### Crystals that contain magnesium: formation energy and Young's modulus

For 17 crystals that contain magnesium, the table gives the formation energy and Young's modulus as obtained from SevenNet-0 calculations carried out with SevenNet 0.13.0.

| crystal | structure | formation energy (eV/atom) | Young's modulus (GPa) |
|---|---|---|---|
| Mg6HgO7 | I4/mmm | −2.28 | 166.6 |
| MgCd2Cu3P4 | P-42m | −0.06 | 54.2 |
| MgO | rock salt | −2.73 | 215.1 |
| MgTiO3 | R-3 | −3.00 | 194.4 |
| Li2MgAg | P4/mmm | −0.17 | 25.8 |
| Mg2Cd2TeSe3 | P3m1 | −0.86 | 35.7 |
| Mg2SiSnN4 | P2_1 | −0.77 | 183.4 |
| Mg2Hg2Te3Se | Pmm2 | −0.56 | 30.3 |
| Mg5HgO6 | C2/m | −2.25 | 152.2 |
| Li4Mg | C2/m | −0.02 | 20.9 |
| Mg4CdO5 | Cm | −2.31 | 107.2 |
| Mg2Cd2SiSnO8 | Imm2 | −1.96 | 103.7 |
| Mg2Zn5O7 | Cm | −1.81 | 108.5 |
| MgZn3Cd2O6 | R3 | −1.50 | 85.4 |
| MgZn5Te6 | R3 | −0.56 | 38.6 |
| Mg5Cd2O7 | C2/m | −2.18 | 171.0 |
| MgCdB4C4 | P2/m | −0.04 | 133.0 |

The highest Young's modulus in the table belongs to MgO (215.1 GPa), the lowest to Li4Mg (20.9 GPa). On the whole, the Young's modulus is lower where the formation energy is higher. Mg2SiSnN4 and Mg4CdO5 go against this trend. Mg2SiSnN4 has the higher formation energy of the two (−0.77 eV/atom against −2.31 eV/atom), yet its Young's modulus, 183.4 GPa, is higher than that of Mg4CdO5, 107.2 GPa. A further exception is found for MgCdB4C4 and Mg2Cd2TeSe3. The formation energy of MgCdB4C4 is higher (−0.04 eV/atom against −0.86 eV/atom), yet its Young's modulus is higher (133.0 GPa against 35.7 GPa). The mean Young's modulus is 34.9 GPa for the 3 crystals that contain tellurium and 123.0 GPa for all other crystals in the table.

Calculations of this kind cannot tell us whether all of these crystals can actually be made, and some of them exist only on paper.